# Calculated band gaps of crystals that contain oxygen

In the table, 15 crystals that contain oxygen are given with their band gaps, which were obtained from SCAN calculations in VASP. The calculations were done on structures that had previously been relaxed with r2SCAN. Mean atomic masses are taken from the formulas and are not results of the calculations.

| crystal | structure | mean atomic mass (u) | band gap (eV) |
|---|---|---|---|
| Ti3CuAgP6TeO24 | R3 | 28.12 | 0.95 |
| Ti2FeNiO6 | R3 | 30.63 | 0.35 |
| Mg3WO6 | P2_1/c | 35.27 | 3.46 |
| SrTiO3 | I4/mcm | 36.70 | 2.27 |
| Nb3RuO8 | Immm | 42.32 | 0.00 |
| La2Ti2O7 | Fd-3m | 44.14 | 3.22 |
| HfTi2WO8 | C2/m | 48.84 | 0.00 |
| AgNbO3 | cubic perovskite | 49.75 | 1.76 |
| AgNbO3 | P4/mbm | 49.75 | 1.27 |
| VWO4 | Pnc2 | 49.80 | 0.00 |
| LaTiSO2 | P4/mmm | 50.17 | 0.00 |
| AlGaCu2Se2O2 | C2 | 51.72 | 0.00 |
| WO3 | ReO3 type | 57.96 | 0.78 |
| Zr2Hf3O10 | I4/mmm | 58.53 | 3.96 |
| ZrHf3O8 | Cmmm | 62.89 | 3.94 |

A nearly equal mean atomic mass (57.96 u and 58.53 u) does not imply a similar band gap, as is seen for WO3 and Zr2Hf3O10, with 0.78 eV and 3.96 eV. In this table, mean atomic mass and band gap do not appear to be related in any clear way. The 3 crystals that contain hafnium have a mean band gap of 2.63 eV, the others one of 1.17 eV.